Using r2SCAN in the unnamed plane-wave code, we calculated the density of states near the Fermi level and change in volume per atom of 10 point defects in crystals that contain silicon, which the table below summarizes.

```
crystal        crystal structure                      defect  DOS within 0.4 eV of the Fermi level (states/eV per atom)  change in volume (%)
Si3GeSn2C4                  P3m1   N-doped, cell of 40 atoms                                                       0.11                 0.225
ZrTi3Si4                      Pm  Ag-doped, cell of 32 atoms                                                       0.42                 0.999
TaSiC2                      P3m1  Al-doped, cell of 32 atoms                                                       0.18                 0.949
ZrHf4Ti2IrSi8                 Pm                    12.5% Na                                                       0.38                 0.567
ZrTi3Si8                    Amm2                    4.17% Ge                                                       0.27                 0.637
Pt2Si3                  P6_3/mmc  As-doped, cell of 40 atoms                                                       0.28                 0.702
Pd2Si                      P-62m                    11.1% Ge                                                       0.20                 0.747
Si4GeSn3                      P2                      25% Bi                                                       0.17                10.542
Pt2SiGe                       Pm  Sb-doped, cell of 32 atoms                                                       0.28                 1.872
CoSi2                   fluorite  Cu-doped, cell of 24 atoms                                                       0.26                 1.116
```

The change in volume per atom is largest for Si4GeSn3 with 25% Bi (10.542 %) and smallest for N-doped Si3GeSn2C4 (0.225 %). No systematic trend connects the change in volume per atom with the density of states near the Fermi level in the table. Separating the 3 crystals that contain germanium from the rest gives a mean change in volume per atom of 4.213 % for this group and 0.817 % for the remainder.